For 20 crystals that contain niobium, I give the density, formation energy and mean nearest-neighbour distance below. These are calculated values, obtained with PBEsol as implemented in GPAW. I took the mean atomic mass from the formula, not from the calculations.

```
crystal       structure  density (g/cm³)  mean atomic mass (u)  formation energy (eV/atom)  mean nearest-neighbour distance (Å)
Ta2NbN3           P-6m2            12.97                  82.8                     −1.1555                                2.213
NbIr2MoSi2       Pmc2_1            12.16                 104.9                     −0.7181                                2.443
ZrTaNb2N4          P3m1             9.99                  64.3                     −1.4630                                2.192
Nb3W2Si3       P6_3/mcm             9.94                  91.3                     −0.4938                                2.572
Zr2TaNbN4          Pmm2             9.66                  64.0                     −1.6118                                2.208
Ti2NbRu3           Cmmm             9.34                  82.0                     −0.5559                                2.656
NbAl2Ru3         P4/mmm             8.87                  75.0                     −0.5801                                2.620
NbCd2              Fddd             8.67                 105.9                      0.3816                                2.747
NbWSi3Ge             Pm             8.40                  72.3                     −0.4252                                2.635
Nb2C               Pnma             7.99                  65.9                     −0.5835                                2.163
Nb4AlC3        P6_3/mmc             7.12                  54.3                     −0.6644                                2.265
TiNbCN            I-4m2             6.77                  41.7                     −1.2114                                2.136
HfTi2NbO8          Cmmm             6.08                  41.3                     −3.0613                                1.991
HfNb2VSi8          Imm2             6.05                  53.3                     −0.4838                                2.502
ZrNbV2Si4          Pmm2             5.56                  49.8                     −0.4052                                2.517
TiNbV2Si4          Pmmm             5.35                  44.4                     −0.4334                                2.498
TiNbAlC           P-3m1             5.33                  44.9                     −0.6914                                2.313
NbSi        zinc blende             4.33                  60.5                      0.9846                                2.469
NbVO5              P2/m             3.43                  32.0                     −2.4214                                1.764
NbS2F              Amm2             3.07                  44.0                     −1.2930                                2.142
```

The mean nearest-neighbour distance and the formation energy tend to rise together in this table. Ti2NbRu3 and NbSi do not fit the tendency. With 2.656 Å against 2.469 Å, Ti2NbRu3 has the larger mean nearest-neighbour distance, while its formation energy of −0.5559 eV/atom is lower than the 0.9846 eV/atom of NbSi.